The degree of spin polarisation near the Fermi level, net spin moment per atom and density of states near the Fermi level listed here for 12 crystals of space group Fm-3m that contain oxygen are calculated values (r2SCAN, VASP). Relaxation of the structures had been done earlier, with PBEsol. The mean atomic mass is taken from the formula, not computed.

| crystal | mean atomic mass (u) | degree of spin polarisation (%) | net moment per atom (μB) | DOS within 0.2 eV of the Fermi level (states/eV per atom) |
|---|---|---|---|---|
| Ba2TaRuO6 | 65.3 | 99.77 | 0.10 | 0.32 |
| Sr2VReO6 | 50.8 | 23.61 | 0.14 | 0.41 |
| Ca2MgOsO6 | 39.1 | 99.87 | 0.20 | 0.26 |
| Sr2TiReO6 | 50.5 | 33.38 | 0.21 | 0.27 |
| Ba2TiReO6 | 60.5 | 34.33 | 0.22 | 0.29 |
| Ba2CoWO6 | 61.3 | 100.00 | 0.30 | 0.48 |
| La2TiCoO6 | 48.1 | 99.10 | 0.30 | 0.43 |
| TiCoBi2O6 | 62.1 | 80.97 | 0.31 | 0.43 |
| Ba2FeWO6 | 61.0 | 100.00 | 0.40 | 0.21 |
| CaLaCo2O6 | 39.3 | 81.52 | 0.41 | 0.81 |
| CaRu2GeO6 | 41.1 | 72.76 | 0.41 | 0.20 |
| Fe2SnPbO6 | 53.4 | 17.68 | 0.77 | 0.29 |

The net spin moment per atom is largest for Fe2SnPbO6 (0.77 μB) and smallest for Ba2TaRuO6 (0.10 μB). No pattern connecting net spin moment per atom and mean atomic mass emerges from this table. The 3 crystals that contain rhenium have a mean net spin moment per atom of 0.19 μB, the others one of 0.36 μB.